## Crystals that contain silicon compared by band gaps

For 12 crystals that contain silicon we calculated the band gaps with GLLB-SC, running GPAW 26.7.0, and the results are summarised below. Relaxation of the structures had been done with PBE ahead of these runs. The mean atomic mass is not a calculated result but follows from the formula.

| crystal | structure | band gap (eV) | mean atomic mass (u) |
|---|---|---|---|
| SiGe2Sn | I-42d | 0.4 | 73.0 |
| Si6GeSn | Cm | 0.6 | 45.0 |
| Si5Sn | Imm2 | 0.7 | 43.2 |
| Si5Sn | P3m1 | 0.3 | 43.2 |
| SiSnC2 | P-4m2 | 2.1 | 42.7 |
| ZrSiO4 | I4_1/amd | 8.0 | 30.6 |
| ZnSiN2 | Pna2_1 | 5.0 | 30.4 |
| Ti5SiN8 | I-4 | 2.4 | 27.1 |
| TiSi3O8 | P3 | 6.8 | 21.7 |
| Mg7SiN6 | Ibam | 3.5 | 20.2 |
| SiO2 | P4_2/mnm | 8.2 | 20.0 |
| SiO2 | fluorite | 3.9 | 20.0 |

The band gap generally runs against the mean atomic mass: where one is higher, the other is usually smaller. Not every pair fits. ZrSiO4 has a mean atomic mass of 30.6 u and Mg7SiN6 one of 20.2 u, yet the band gap of ZrSiO4 (8.0 eV) is larger than that of Mg7SiN6 (3.5 eV).

Likewise, TiSi3O8 has a higher mean atomic mass than SiO2 (fluorite) (21.7 u and 20.0 u respectively), although the band gap of TiSi3O8, 6.8 eV, is larger than that of SiO2 (fluorite), 3.9 eV. Mg7SiN6 and SiO2 (P4_2/mnm) are close in mean atomic mass, 20.2 u against 20.0 u, but not in band gap, 3.5 eV against 8.2 eV.